# Films that contain oxygen: electron affinity, mean nearest-neighbour distance and minimum direct gap

This report covers 13 films that contain oxygen. Their electron affinity, mean nearest-neighbour distance and minimum direct gap were obtained from LDA calculations carried out with SIESTA 5.4.2.

```
crystal         crystal structure                    film  electron affinity (eV)  mean nearest-neighbour distance (Å)  minimum direct gap (eV)
Cd2SnO4(010)                 Pbam                   5.0 Å                    5.03                               2.0886                    0.918
MgO(110)                rock salt                   4.5 Å                    3.09                               2.0485                    1.266
SnO2(001)                    Pbcn                   5.3 Å                    6.62                               2.0096                    1.009
Zr2Sn3O10(110)                  –  7 Å, Zr at the surface                    4.14                               1.9950                    1.827
Rh2O3(0001)                  R-3c                   9.3 Å                    4.75                               1.9540                    0.377
Zr2TiO6(010)                    –  8 Å, Ti at the surface                    2.77                               1.9431                    2.368
ZnO(10-10)               wurtzite                  11.2 Å                    5.04                               1.9057                    1.113
HfTiO4(100)                 I-4m2                   5.8 Å                    4.26                               1.8759                    2.797
SnSiO4(010)                  Cmmm                   6.4 Å                    6.31                               1.8434                    1.533
TiO2(100)                    Pbcn                   9.2 Å                    5.56                               1.8358                    2.411
GeO2(100)                  rutile                   4.5 Å                    6.34                               1.8287                    2.511
TaVO5(010)                 P2_1/m                   3.7 Å                    5.26                               1.7600                    1.761
HfSiO4(110)              I4_1/amd                   7.0 Å                    3.75                               1.7125                    4.286
```

Sorted from the largest minimum direct gap to the smallest minimum direct gap, the list starts with HfSiO4(110) at 4.286 eV and ends with Rh2O3(0001) at 0.377 eV. Most crystals with a larger mean nearest-neighbour distance show a smaller minimum direct gap, but this holds as a tendency rather than a rule. An example that breaks the trend is HfTiO4(100), which has a larger mean nearest-neighbour distance than TaVO5(010) (1.8759 Å and 1.7600 Å) but a minimum direct gap that is larger (2.797 eV and 1.761 eV).